### Computed distance to the site's neighbours and substitution energy for a set of point defects in crystals that contain arsenic

In the table, 10 point defects in crystals that contain arsenic are listed together with their distance to the site's neighbours and substitution energy, obtained from r2SCAN calculations performed in the unnamed plane-wave code.

```
crystal,crystal structure,defect,mean distance to neighbours (Å),substitution energy (eV)
InAs,zinc blende,"W-doped, cell of 32 atoms",2.452,3.4
Rb3As,P6_3/mmc,"Ge-doped, cell of 24 atoms",3.836,2.3
Al8SbAs7,C2,"Sn-doped, cell of 32 atoms",2.712,2.0
Ga2In5As5P2,R3m,"Ge-doped, cell of 42 atoms",2.541,1.6
AlAs,NiAs type,"Ge-doped, cell of 48 atoms",2.670,1.4
Al2Ga4Sb5As,P3m1,"Bi-doped, cell of 48 atoms",2.702,0.6
Ag3AsS4,Pmn2_1,"Te-doped, cell of 32 atoms",2.729,0.6
GaIn2Sb2As,Cm,"Mg-doped, cell of 36 atoms",2.715,0.1
CuGe2As3,Cc,"Si-doped, cell of 36 atoms",2.397,-0.1
CdGeAs2,I-42d,"Sn-doped, cell of 32 atoms",2.603,-0.1
```

No tendency linking the substitution energy to the distance to the site's neighbours could be identified from these data. All defects are taken as neutral. Their energies are given for exchange of atoms with the pure elements.